The following table summarises the maximum zone-centre phonon frequency without LO shift, formation energy and volume per atom of 17 crystals that contain gallium, each calculated with PET-OMat-S as implemented in UPET.

| crystal | max. phonon at Γ, no LO shift (cm⁻¹) | formation energy (eV/atom) | volume per atom (Å³) |
|---|---|---|---|
| Li2GaInI6 (Fm-3m) | 124.75 | -0.603 | 42.11 |
| GaIn3Sb4 (R3m) | 191.29 | -0.106 | 34.97 |
| AlGa7Ag4 (Amm2) | 215.04 | 0.013 | 20.06 |
| Ga2SbAs2P (I-4m2) | 308.12 | -0.032 | 26.05 |
| Ga7Sb4P3 (Imm2) | 320.75 | -0.199 | 25.85 |
| AlGa4As5 (Cm) | 348.04 | -0.361 | 23.76 |
| Al2Ga3In3As8 (P3m1) | 348.10 | -0.302 | 25.88 |
| GaSb2AsP2 (Cm) | 351.32 | 0.059 | 29.15 |
| Ga3AsP2 (P3m1) | 354.70 | -0.382 | 21.81 |
| Mn2Al4GaNi (Pmmm) | 384.42 | -0.260 | 13.68 |
| Nb2GaAsS4 (P-3m1) | 423.17 | -0.714 | 19.95 |
| Ga4B3Sb7 (R3m) | 553.34 | 0.242 | 24.73 |
| Al2Ga3Sb2N3 (R3m) | 636.68 | -0.275 | 17.33 |
| Sc5GaN6 (C2/m) | 649.06 | -1.627 | 11.29 |
| Al2Ga2SbN3 (P3m1) | 699.12 | -0.679 | 14.88 |
| Sc2AlGa2N5 (R3m) | 699.92 | -0.999 | 10.22 |
| NbGaGeC (P3m1) | 811.84 | 0.506 | 16.51 |

The highest maximum zone-centre phonon frequency without LO shift in the table belongs to NbGaGeC, with 811.84 cm⁻¹, and the lowest maximum zone-centre phonon frequency without LO shift to Li2GaInI6, with 124.75 cm⁻¹. Looking down the table, one sees that the volume per atom mostly runs opposite to the maximum zone-centre phonon frequency without LO shift: crystals with a higher maximum zone-centre phonon frequency without LO shift usually have a smaller volume per atom.

A comparison of GaSb2AsP2 with AlGa7Ag4 runs against this tendency: GaSb2AsP2 has a higher maximum zone-centre phonon frequency without LO shift (351.32 cm⁻¹ against 215.04 cm⁻¹), and yet its volume per atom, 29.15 Å³, is larger than the 20.06 Å³ of AlGa7Ag4. The comparison of Al2Ga3Sb2N3 with Mn2Al4GaNi gives a further counterexample. The maximum zone-centre phonon frequency without LO shift is higher for Al2Ga3Sb2N3 (636.68 cm⁻¹) than for Mn2Al4GaNi (384.42 cm⁻¹), while the volume per atom is larger for Al2Ga3Sb2N3 (17.33 Å³) than for Mn2Al4GaNi (13.68 Å³). For the 4 crystals that contain nitrogen, the mean maximum zone-centre phonon frequency without LO shift comes to 671.19 cm⁻¹. The other crystals give a mean of 364.22 cm⁻¹.